## Overview of the calculated volume per atom, density and formation energy of crystals of space group I-42m

Listed below are the volume per atom, density and formation energy of 8 crystals of space group I-42m, as calculated with PET-OMAD-S+D3(BJ) in UPET 0.3.1.

| crystal | volume per atom (Å³) | density (g/cm³) | formation energy (eV/atom) |
|---|---|---|---|
| InCd2AuSe4 | 26.756 | 6.61 | -0.31 |
| InCd2AgSe4 | 26.812 | 5.91 | -0.38 |
| InCd2CuSe4 | 25.192 | 5.92 | -0.40 |
| MgCu2SnSe4 | 22.756 | 5.35 | -0.43 |
| Cu2WS4 | 19.256 | 5.41 | -0.46 |
| TiCu4S4 | 16.032 | 4.95 | -0.67 |
| ZnGa2S4 | 19.442 | 4.06 | -0.84 |
| Al2GaInN4 | 11.611 | 5.27 | -0.93 |

Values of the volume per atom range from 11.611 Å³ for Al2GaInN4 to 26.812 Å³ for InCd2AgSe4. In most cases, the formation energy is higher where the volume per atom is larger.

An exception to this tendency is provided by InCd2AgSe4 and InCd2AuSe4: InCd2AgSe4 has the larger volume per atom of the two (26.812 Å³ against 26.756 Å³), yet its formation energy (-0.38 eV/atom) is lower than that of InCd2AuSe4 (-0.31 eV/atom). No steady rise or fall in the volume per atom is observed when a single element is replaced by its heavier group homologues (InCd2CuSe4 25.192 Å³, InCd2AgSe4 26.812 Å³, InCd2AuSe4 26.756 Å³). A mean volume per atom of 25.379 Å³ is obtained for the 4 crystals that contain selenium, and one of 16.585 Å³ for the rest. The formation energy of Cu2WS4 is -0.46 eV/atom, that of ZnGa2S4 is -0.84 eV/atom, although their volumes per atom are close, at 19.256 Å³ and 19.442 Å³.